Table: band gap and effective hole mass for crystals that contain phosphorus

Runs with PBE in ABINIT 10.8.3 give the band gap and effective hole mass of 15 crystals that contain phosphorus shown below. The atomic mass column needs no calculation. Each value derives from the formula.

| crystal | band gap (eV) | mean atomic mass (u) | hole mass (mₑ) |
|---|---|---|---|
| Al3BAs2P2 (Pmm2) | 0.686 | 37.94 | 0.3 |
| AlGa3As2P2 (R3m) | 0.953 | 55.99 | 0.2 |
| Al6SbAs2P3 (P3m1) | 0.423 | 43.87 | 0.3 |
| ScGa2BP4 (Pm) | 0.688 | 39.89 | 0.7 |
| AlGa4P5 (I-4m2) | 1.618 | 46.07 | 0.2 |
| InB2P3 (R3) | 0.492 | 38.23 | 0.3 |
| ScAlGaBP4 (P1) | 0.858 | 34.55 | 0.8 |
| Al3B2As3P2 (R3m) | 0.621 | 38.93 | 0.3 |
| Al3Ga2As2P3 (Cm) | 1.379 | 46.32 | 0.4 |
| AlGa3P4 (Pmm2) | 1.619 | 45.01 | 0.2 |
| Al7InAs3P5 (Cm) | 1.480 | 42.71 | 0.3 |
| Al3Ga2SbAs2P2 (Cm) | 0.787 | 55.39 | 0.3 |
| ZrCoP (half-Heusler) | 1.286 | 60.38 | 1.2 |
| Na3Li3P2 (P3m1) | 1.081 | 18.97 | 0.5 |
| Al5As2P3 (R3m) | 1.387 | 37.77 | 0.3 |

- Sorted by mean atomic mass, the crystals show no clear pattern in band gap.
- The crystals Al3BAs2P2 and Al5As2P3 have nearly the same mean atomic mass, 37.94 u and 37.77 u, but clearly different band gaps, 0.686 eV and 1.387 eV.
- The band gap is largest for AlGa3P4, at 1.619 eV, and smallest for Al6SbAs2P3, at 0.423 eV.

PBE usually underestimates band gaps compared with measurement. Some of these crystals exist only on paper. Whether each can be made lies outside what these calculations show.